## Table of density and mean nearest-neighbour distance for crystals of space group Pbca

For 6 crystals of space group Pbca, the density and mean nearest-neighbour distance were calculated with PET-OMAD-S using UPET 0.3.1, and the results are given below. The mean atomic mass is not a calculated result but follows directly from the chemical formula.

\begin{tabular}{lrrr}
\hline
crystal & density (g/cm³) & mean nearest-neighbour distance (Å) & mean atomic mass (u) \\
\hline
PdS2 & 5.1 & 2.167 & 56.8 \\
CdAs & 6.7 & 2.543 & 93.7 \\
NbO2 & 6.0 & 1.975 & 41.6 \\
WO2 & 10.9 & 1.991 & 71.9 \\
GeO2 & 5.9 & 1.876 & 34.9 \\
ZnSb & 6.5 & 2.638 & 93.6 \\
\hline
\end{tabular}

The largest mean nearest-neighbour distance in the table is found for ZnSb (2.638 Å), the smallest for GeO2 (1.876 Å). A tendency is seen for the mean atomic mass to be higher where the mean nearest-neighbour distance is larger. Against this tendency, the mean atomic mass of PdS2 (56.8 u) is lower than that of WO2 (71.9 u), even though the mean nearest-neighbour distance of PdS2 (2.167 Å) is larger than that of WO2 (1.991 Å). The mean nearest-neighbour distance of NbO2 is 1.975 Å and that of WO2 is 1.991 Å, so the two are close in this respect. Their mean atomic mass, however, is 41.6 u and 71.9 u respectively.